We calculated the mean nearest-neighbour distance, density and static permittivity for 6 crystals that contain bromine with LDA in Quantum ESPRESSO, and the results are listed below. The mean atomic mass in the table is not a result of the calculations. It follows directly from the chemical formula.

<table>
<tr><th>crystal</th><th>structure</th><th>mean nearest-neighbour distance (Å)</th><th>mean atomic mass (u)</th><th>density (g/cm³)</th><th>static relative permittivity</th></tr>
<tr><td>LiBr</td><td>rock salt</td><td>2.655</td><td>43</td><td>3.854</td><td>11</td></tr>
<tr><td>Li4IBr3</td><td>Pm-3m</td><td>2.728</td><td>49</td><td>4.033</td><td>20</td></tr>
<tr><td>SrCaBrN</td><td>P2/m</td><td>2.620</td><td>55</td><td>4.364</td><td>17</td></tr>
<tr><td>NaYAsBr</td><td>R3m</td><td>2.842</td><td>67</td><td>4.373</td><td>14</td></tr>
<tr><td>CsBr2F</td><td>P4/mmm</td><td>2.502</td><td>78</td><td>4.335</td><td>36</td></tr>
<tr><td>RbBr</td><td>CsCl type</td><td>3.433</td><td>83</td><td>4.407</td><td>7</td></tr>
</table>

Crystals with a higher static permittivity mostly have a smaller mean nearest-neighbour distance. The trend is not followed by Li4IBr3 and LiBr. The static permittivity of Li4IBr3 is higher (20, against 11 for LiBr), while the mean nearest-neighbour distance of Li4IBr3, at 2.728 Å, is larger than the 2.655 Å of LiBr.